Calculated band gap, surface energy and ionisation energy of films with (11-20) faces

Given below: band gap, surface energy and ionisation energy of 15 films with (11-20) faces. All values were calculated with PBE, using GPAW 26.7.0.

```
crystal,crystal structure,film,band gap (eV),surface energy (J/m²),ionisation energy (eV)
GaInAsP(11-20),P3m1,4.1 Å,1.91,0.5,5.4
KBrO3(11-20),R3m,6.0 Å,4.66,0.1,6.8
VAlC2(11-20),P3m1,6.8 Å,0.35,1.9,4.3
SiGe2Pb3(11-20),P3m1,4.5 Å,0.36,0.4,4.4
ZnHgSeS(11-20),P3m1,8.3 Å,1.38,0.2,5.9
MnCdTe2(11-20),R3m,9.2 Å,0.47,0.3,4.7
AlBPN(11-20),P3m1,7.9 Å,1.73,1.2,5.2
Cs2IF(11-20),R-3m,4.8 Å,3.58,0.0,5.1
Cd3TeSeS(11-20),P3m1,4.4 Å,1.97,0.2,5.7
MgZn3O4(11-20),P3m1,8.2 Å,1.65,1.0,5.9
AlAs(11-20),wurtzite,16.2 Å,1.52,0.6,5.3
CaCd2As2(11-20),P-3m1,4.5 Å,1.05,0.5,4.7
Zn2CdSe3(11-20),P3m1,6.2 Å,1.69,0.3,5.7
SiSnC2(11-20),P6_3mc,5.0 Å,0.15,1.7,4.7
Al2GaSb3(11-20),P3m1,4.4 Å,1.31,0.4,5.0
```

Range of the band gap: from 0.15 eV for SiSnC2(11-20) to 4.66 eV for KBrO3(11-20). In most cases, the crystal with the higher ionisation energy also has the larger band gap. ZnHgSeS(11-20) and Cs2IF(11-20) go against this. ZnHgSeS(11-20) has the higher ionisation energy (5.9 eV against 5.1 eV), yet its band gap is smaller: 1.38 eV against 3.58 eV. Though Cs2IF(11-20) and Al2GaSb3(11-20) differ little in ionisation energy (5.1 eV against 5.0 eV), their band gaps differ clearly (3.58 eV against 1.31 eV).